We calculate mean nearest-neighbour distance and surface energy for 9 films with (101) faces with CHGNet 0.3.0, using the chgnet package, and list them below.

```
crystal        crystal structure    film  mean nearest-neighbour distance (Å)  surface energy (J/m²)
CaCo2As2(101)             I4/mmm   7.4 Å                                 2.43                  0.790
CaFe2As2(101)             I4/mmm  11.2 Å                                 2.45                  0.716
SrCo2As2(101)             I4/mmm  11.3 Å                                 2.47                  0.701
FeNi(101)                 P4/mmm  12.4 Å                                 2.48                  1.083
BaCo2As2(101)             I4/mmm  11.1 Å                                 2.50                  0.593
BaFe2As2(101)             I4/mmm  11.3 Å                                 2.50                  0.541
NiPt(101)                 P4/mmm   8.7 Å                                 2.60                  1.238
Hf3Si2(101)               P4/mbm   4.8 Å                                 2.64                  1.674
CrSb2(101)                I4/mcm   4.3 Å                                 2.89                  0.360
```

The mean nearest-neighbour distance and the surface energy show no clear relation here. Of all entries, Hf3Si2(101) has the highest surface energy, 1.674 J/m², and CrSb2(101) the lowest, 0.360 J/m².